# Films with (010) faces: electron affinity, minimum direct gap and ionisation energy

What follows are calculated electron affinity, minimum direct gap and ionisation energy for 9 films with (010) faces. I did the calculations in Quantum ESPRESSO at the LDA level. I should mention that the geometries were relaxed beforehand with r2SCAN.

```
crystal,crystal structure,film,electron affinity (eV),minimum direct gap (eV),ionisation energy (eV)
ScOF(010),P2_1/c,5.1 Å,1.494,2.7,4.2
CsCN(010),Amm2,8.6 Å,1.569,4.7,5.9
KClO3(010),P2_1/m,16.8 Å,1.858,5.1,7.0
GeSe2O6(010),P2_1/c,7.0 Å,4.403,3.4,7.8
NaMoO3F(010),P2_1/m,3.7 Å,4.548,3.8,8.3
Al3As2P(010),Imm2,17.9 Å,4.644,1.5,5.6
MgZn2O3(010),Imm2,19.4 Å,4.933,1.6,6.5
Al2GaAs3(010),Imm2,6.1 Å,5.033,0.7,5.4
SnSiO4(010),P2_12_12,7.4 Å,5.662,1.7,7.3
```

The spread in electron affinity is set by SnSiO4(010), at 5.662 eV, and ScOF(010), at 1.494 eV. I see a general trend: a larger minimum direct gap usually comes with a smaller electron affinity. An exception I noticed is KClO3(010): its minimum direct gap of 5.1 eV is above the 2.7 eV of ScOF(010), but its electron affinity, 1.858 eV, is larger than the 1.494 eV I get for ScOF(010).